Data on density, band gap and mean nearest-neighbour distance for crystals of space group P31m that contain nitrogen

The table lists density, band gap and mean nearest-neighbour distance for 10 crystals of space group P31m that contain nitrogen, calculated with PBEsol in VASP 6.6.1. Unlike the other quantities, the mean atomic mass requires no calculation beyond the formula.

<table>
<tr><th>crystal</th><th>density (g/cm³)</th><th>mean atomic mass (u)</th><th>band gap (eV)</th><th>mean nearest-neighbour distance (Å)</th></tr>
<tr><td>Al9Ga2InN12</td><td>4.186</td><td>27.72</td><td>2.674</td><td>1.9078</td></tr>
<tr><td>Sc6Al3Ga2BN12</td><td>3.865</td><td>27.88</td><td>2.258</td><td>1.8942</td></tr>
<tr><td>Hf3WMo2C3N3</td><td>12.496</td><td>82.44</td><td>0.000</td><td>2.1961</td></tr>
<tr><td>Ga3B2SbAs3N3</td><td>5.830</td><td>51.61</td><td>0.000</td><td>1.9048</td></tr>
<tr><td>TaVCN</td><td>10.815</td><td>64.48</td><td>0.000</td><td>2.1295</td></tr>
<tr><td>Al2Ga3SbAs3N3</td><td>5.341</td><td>54.31</td><td>0.000</td><td>2.1021</td></tr>
<tr><td>Zr3Hf3CN5</td><td>10.519</td><td>74.27</td><td>0.000</td><td>2.2620</td></tr>
<tr><td>Al2Ga3InP3N3</td><td>4.489</td><td>42.74</td><td>0.000</td><td>2.0747</td></tr>
<tr><td>Al2Ga3InAs3N3</td><td>5.267</td><td>53.73</td><td>0.000</td><td>2.0968</td></tr>
<tr><td>Al2Ga3InSb3N3</td><td>5.539</td><td>65.44</td><td>0.000</td><td>2.1744</td></tr>
</table>

The table shows a tendency for the mean atomic mass to be higher in crystals whose mean nearest-neighbour distance is larger. Against the trend, Al9Ga2InN12, although its mean nearest-neighbour distance (1.9078 Å) is larger than that of Sc6Al3Ga2BN12 (1.8942 Å), has a mean atomic mass of 27.72 u, which is lower than the 27.88 u of Sc6Al3Ga2BN12.